**The outward shift of the neighbours and gap between filled and empty levels of sulfur vacancies**

We calculate the outward shift of the neighbours and gap between filled and empty levels of 7 sulfur vacancies with PBE+D3(BJ) in CP2K, and the following table reports the results.

```
crystal     crystal structure                                                                               defect  mean outward shift of neighbours (Å)  gap between filled and empty levels (eV)
Sn4Se3S5                   Cm                                            S vacancy (site 1 of 4), cell of 23 atoms                                  0.06                                      0.00
BiSb3Te4S2                R3m                                           S vacancy (next to 3 Sb), cell of 29 atoms                                 −0.09                                      0.03
Sn2Se3S                  P3m1                                                          S vacancy, cell of 23 atoms                                  0.05                                      0.28
Sb2S3                    R-3m  S vacancy (3-fold site), −0.5% biaxial strain in the (0001) plane, cell of 34 atoms                                 −0.12                                      0.35
Sn3SeS5                  P3m1                                            S vacancy (site 1 of 5), cell of 35 atoms                                  0.01                                      0.52
As4Se3S3                    –                                     S vacancy (site 2 of 3), sheet, cell of 29 atoms                                 −0.09                                      0.61
Al4Se3S                  P3m1                                                          S vacancy, cell of 31 atoms                                 −0.15                                      0.67
```

As a rule, though not without exception, the crystals with the larger outward shift of the neighbours show the smaller gap between filled and empty levels. Compare the S vacancy in Sn3SeS5 with the S vacancy in BiSb3Te4S2. The outward shift of the neighbours of the S vacancy in Sn3SeS5 is larger (0.01 Å against −0.09 Å), while its gap between filled and empty levels is larger (0.52 eV against 0.03 eV).